For 11 crystals of space group P3m1, the volume per atom, longitudinal speed of sound and density were calculated with PET-MAD-S 1.6. The calculations were run in UPET, and the results are collected in the table. Not all of these crystals are necessarily possible to make. Calculations of this kind cannot show this, and some of the crystals exist only on paper.

| crystal | volume per atom (Å³) | longitudinal speed of sound (km/s) | density (g/cm³) |
|---|---|---|---|
| Hf2TiC2N | 11.49 | 6.603 | 10.7 |
| Al3GaIn2N6 | 12.23 | 7.545 | 5.3 |
| InCuAgAu | 17.52 | 3.255 | 11.5 |
| InBAsP | 19.33 | 5.447 | 5.0 |
| Mg2Zn4Se3S3 | 22.19 | 4.869 | 4.0 |
| In4AsP3 | 26.37 | 4.528 | 4.9 |
| AlGaIn4As6 | 26.55 | 4.337 | 5.2 |
| MgCdHgSe3 | 28.32 | 3.484 | 5.6 |
| AlGaInSb3 | 31.10 | 3.920 | 5.1 |
| ZnCdHgTe3 | 33.01 | 3.134 | 6.4 |
| Mg3Cd3Te5Se | 33.36 | 3.357 | 4.7 |

Among the listed crystals, the longitudinal speed of sound is highest for Al3GaIn2N6, at 7.545 km/s, and lowest for ZnCdHgTe3, at 3.134 km/s. A tendency can be seen for the longitudinal speed of sound to be lower in crystals whose volume per atom is larger. An exception is found for AlGaIn4As6 and InCuAgAu: the volume per atom of AlGaIn4As6 is larger (26.55 Å³ against 17.52 Å³), yet its longitudinal speed of sound is higher (4.337 km/s against 3.255 km/s).